**Computed density and volume per atom of selected crystals of three elements**

This file covers 14 crystals of three elements. Their density and volume per atom are results of calculations with EAM in LAMMPS 22 Jul 2025, not measured values. Mean atomic masses are derived from the formulas and do not depend on the calculations.

<table>
<tr><th>crystal</th><th>structure</th><th>density (g/cm³)</th><th>mean atomic mass (u)</th><th>volume per atom (Å³)</th></tr>
<tr><td>FeCo2Ni3</td><td>P4mm</td><td>8.7</td><td>58</td><td>11.094</td></tr>
<tr><td>CoNi5Cu2</td><td>Pm</td><td>8.9</td><td>60</td><td>11.135</td></tr>
<tr><td>CoNiCu2</td><td>P4mm</td><td>8.9</td><td>61</td><td>11.439</td></tr>
<tr><td>Fe6CoNi</td><td>Amm2</td><td>8.1</td><td>57</td><td>11.604</td></tr>
<tr><td>NiCu2Pt</td><td>Pmm2</td><td>13.4</td><td>95</td><td>11.766</td></tr>
<tr><td>CoCuPt2</td><td>Pmmm</td><td>16.6</td><td>128</td><td>12.840</td></tr>
<tr><td>Ta3AlCo8</td><td>R3m</td><td>11.0</td><td>87</td><td>13.090</td></tr>
<tr><td>CoCu2Ag</td><td>I4/mmm</td><td>9.2</td><td>73</td><td>13.296</td></tr>
<tr><td>Fe2NiPd5</td><td>I4/mmm</td><td>10.7</td><td>88</td><td>13.685</td></tr>
<tr><td>Fe2Ag3Pd3</td><td>P4mm</td><td>10.5</td><td>94</td><td>14.949</td></tr>
<tr><td>CuPtW2</td><td>Pmm2</td><td>16.7</td><td>157</td><td>15.564</td></tr>
<tr><td>TiCuPt</td><td>half-Heusler</td><td>10.5</td><td>102</td><td>16.109</td></tr>
<tr><td>TiTa2W2</td><td>Cm</td><td>15.2</td><td>155</td><td>17.032</td></tr>
<tr><td>TaAlW</td><td>P-6m2</td><td>12.4</td><td>131</td><td>17.441</td></tr>
</table>

In general, a larger volume per atom is accompanied by a higher mean atomic mass, with some exceptions. One case that departs from this is CoCu2Ag, whose volume per atom of 13.296 Å³ exceeds the 11.766 Å³ of NiCu2Pt, while its mean atomic mass of 73 u is lower than the 95 u of NiCu2Pt. CoCuPt2 and Ta3AlCo8 differ little in the volume per atom, at 12.840 Å³ and 13.090 Å³, but their mean atomic mass, 128 u and 87 u, is distinctly different. For the 3 crystals that contain tungsten, the volume per atom averages 16.679 Å³. The other crystals average 12.819 Å³. TaAlW shows the largest volume per atom in the set, 17.441 Å³, while FeCo2Ni3 shows the smallest, 11.094 Å³.